This table holds calculated values for 6 crystals with the fluorite structure. It gives their lattice parameter a and Fermi velocity. rev-vdW-DF2 in VASP was used. Mean atomic mass is fixed by the formula. It is not an output of the calculations.

| crystal | a (Å) | mean Fermi velocity (×10⁵ m/s) | mean atomic mass (u) |
|---|---|---|---|
| TiH2 | 4.406 | 1.90 | 17 |
| CuN2 | 4.773 | 6.51 | 31 |
| NiCl2 | 6.042 | 1.67 | 43 |
| FeCl2 | 6.145 | 0.43 | 42 |
| HfSi2 | 6.238 | 4.32 | 78 |
| HgCl2 | 6.622 | 1.79 | 90 |

The lattice parameter a and the mean atomic mass tend to rise together. A larger lattice parameter a mostly goes with a higher mean atomic mass. The tendency does not hold for FeCl2 and NiCl2. The lattice parameter a of FeCl2 is larger (6.145 Å, against 6.042 Å for NiCl2). Its mean atomic mass is lower (42 u, against 43 u). The 3 crystals that contain chlorine have a mean lattice parameter a of 6.270 Å. The others have a mean of 5.139 Å. The lattice parameter a ranges from 4.406 Å for TiH2 to 6.622 Å for HgCl2.